The table lists the densities of states near the Fermi level of 14 crystals that contain copper, as calculated with LDA in GPAW 26.7.0. Prior to these calculations, the structures were relaxed with r2SCAN. The mean atomic mass column is obtained from the formula alone, not from the calculations.

| crystal | mean atomic mass (u) | DOS within 0.2 eV of the Fermi level (states/eV per atom) |
|---|---|---|
| BaNiCu2 (R3m) | 81 | 0.568 |
| LaGa3Cu (I4mm) | 82 | 0.332 |
| AlCuAgPt (Pmmm) | 98 | 0.370 |
| AlCu2Ag (R3m) | 65 | 0.272 |
| Cu2As (P4/nmm) | 67 | 0.330 |
| Ti3Co2Cu (P4/mmm) | 54 | 1.217 |
| HfCu2Si2 (I4/mmm) | 72 | 0.268 |
| BaCuF3 (cubic perovskite) | 52 | 0.253 |
| CsCu4As3 (P4/mmm) | 76 | 0.505 |
| InCu2AgAu2 (I4mm) | 124 | 0.343 |
| NiCuAg4Sn2 (Pm) | 99 | 0.360 |
| MgAl2Cu (Cmcm) | 35 | 0.272 |
| CuBiTeO (P4/nmm) | 104 | 0.101 |
| MgCu4S5 (I-4) | 44 | 0.725 |

The highest density of states near the Fermi level in the table is found for Ti3Co2Cu (1.217 states/eV per atom), the lowest for CuBiTeO (0.101 states/eV per atom). Between density of states near the Fermi level and mean atomic mass, no clear connection can be made out for these crystals. HfCu2Si2 and MgAl2Cu are almost alike in density of states near the Fermi level (0.268 states/eV per atom, 0.272 states/eV per atom) but clearly apart in mean atomic mass (72 u, 35 u).